The table lists the Poisson's ratio, elastic constant C44, elastic constant C12 and density of 11 crystals that contain oxygen. All values were calculated with GFN1-xTB in tblite.

```
crystal	structure	Poisson's ratio	C44 (GPa)	C12 (GPa)	density (g/cm³)
RuO2	Pa-3	0.3108	83.81	134.7	7.58
RuO2	rutile	0.3223	72.99	148.9	6.98
MgZnGa4O8	F-43m	0.3270	56.31	83.0	5.20
MgGa4CdO8	F-43m	0.3482	46.66	80.8	5.57
ScGa3O6	R3	0.3437	34.36	104.9	5.77
MgGa4CdO8	R3m	0.3491	26.76	76.0	5.68
Ga6BiPO14	R3m	0.3397	22.79	78.6	5.33
YAl2Ga5O12	R3	0.4001	16.30	128.9	5.42
VGa3O7	R3m	0.3920	12.62	81.1	4.73
AlGa3O6	R3	0.4171	10.04	126.8	5.34
Ga3InO6	R3	0.4173	9.03	109.3	6.30
```

In most cases, a higher Poisson's ratio goes with a lower elastic constant C44. An exception is MgGa4CdO8 (F-43m). Its Poisson's ratio of 0.3482 is higher than the 0.3397 of Ga6BiPO14. Its elastic constant C44 of 46.66 GPa is higher than the 22.79 GPa of Ga6BiPO14. Ga3InO6 has the highest Poisson's ratio, 0.4173. RuO2 (Pa-3) has the lowest Poisson's ratio, 0.3108.